# Volume per atom, formation energy and minimum direct gap across crystals that contain silicon

In this section we look at 9 crystals that contain silicon, whose volume per atom, formation energy and minimum direct gap were calculated with PBE in VASP and are given in the table below.

| crystal | structure | volume per atom (Å³) | formation energy (eV/atom) | minimum direct gap (eV) |
|---|---|---|---|---|
| SiO2 | I4_1/amd | 8.8 | −2.5702 | 6.420 |
| Si7SnC8 | Pm | 11.2 | −0.0761 | 1.576 |
| Si6GeC5 | P31m | 11.9 | −0.0047 | 1.581 |
| Si3CO8 | C2 | 12.2 | −2.2800 | 5.773 |
| Hf5SiN8 | R-3m | 12.5 | −1.3856 | 1.283 |
| Lu2HfSiO7 | Cm | 14.4 | −3.3289 | 4.514 |
| SiO2 | C222_1 | 15.8 | −2.8095 | 5.537 |
| Si7Sn | Pm | 22.1 | 0.0727 | 0.242 |
| Cu2SiP2Cl2 | Fmm2 | 23.9 | −0.2439 | 0.920 |

Of the crystals in the table, SiO2 (I4_1/amd) has the largest minimum direct gap, 6.420 eV, and Si7Sn the smallest, 0.242 eV. We can see a general tendency here: where the formation energy is higher, the minimum direct gap is mostly smaller. Looking closely, SiO2 (I4_1/amd) and Lu2HfSiO7 do not fit the pattern. The formation energy is −2.5702 eV/atom for SiO2 (I4_1/amd) and −3.3289 eV/atom for Lu2HfSiO7, while the minimum direct gap is 6.420 eV for SiO2 (I4_1/amd) and 4.514 eV for Lu2HfSiO7, so the minimum direct gap of SiO2 (I4_1/amd) is larger. Another case of this kind is Si6GeC5 set beside Hf5SiN8: the formation energy of Si6GeC5 is higher (−0.0047 eV/atom versus −1.3856 eV/atom), whereas its minimum direct gap is larger, 1.581 eV against 1.283 eV for Hf5SiN8.